This table collects the formation energy and mean nearest-neighbour distance of 16 crystals that contain lanthanum. The values come from MACE-MPA-0 calculations carried out in MACE. Mean atomic masses are taken from the formulas, not from the calculations. Some of these crystals exist only on paper. Calculations of this kind do not show which of them can be made.

| crystal | formation energy (eV/atom) | mean nearest-neighbour distance (Å) | mean atomic mass (u) |
|---|---|---|---|
| LaIrSi3 (I4mm) | -0.866 | 2.5448 | 83.08 |
| La2AlBiO6 (C2/m) | -2.832 | 2.0765 | 60.98 |
| La7Pd3 (P6_3mc) | -0.526 | 3.0198 | 129.16 |
| LaHO (P4/nmm) | -2.369 | 2.4392 | 51.97 |
| LaAs2 (Cmce) | -1.010 | 2.7825 | 96.25 |
| RbLaHf2O6 (P4/mmm) | -3.426 | 2.2284 | 67.74 |
| LaNiBN (P4/nmm) | -0.995 | 1.9092 | 55.60 |
| LiLa2ZnIn2 (P-6m2) | -0.412 | 3.0399 | 96.63 |
| NaSr2LaTi4O12 (P-42m) | -3.235 | 2.0927 | 36.03 |
| LaYS3 (P3m1) | -2.053 | 2.8014 | 64.80 |
| KLaTaInO6 (P4mm) | -2.715 | 2.1671 | 56.98 |
| LaLu2YB16 (Pm) | -0.572 | 1.9007 | 37.54 |
| LaLuB8 (Pmc2_1) | -0.566 | 1.9168 | 40.04 |
| La2O3 (C2/m) | -3.594 | 2.3954 | 65.16 |
| LaNbS4 (I4_1/a) | -1.332 | 2.4247 | 60.01 |
| LaNi2Ge2 (I4/mmm) | -0.696 | 2.5640 | 80.31 |

The mean nearest-neighbour distance ranges from 1.9007 Å for LaLu2YB16 to 3.0399 Å for LiLa2ZnIn2. The mean nearest-neighbour distance and the mean atomic mass broadly increase together across the table. The trend does not hold for LaHO against La2AlBiO6. Although LaHO has a larger mean nearest-neighbour distance, 2.4392 Å compared with 2.0765 Å, its mean atomic mass of 51.97 u is lower than the 60.98 u of La2AlBiO6.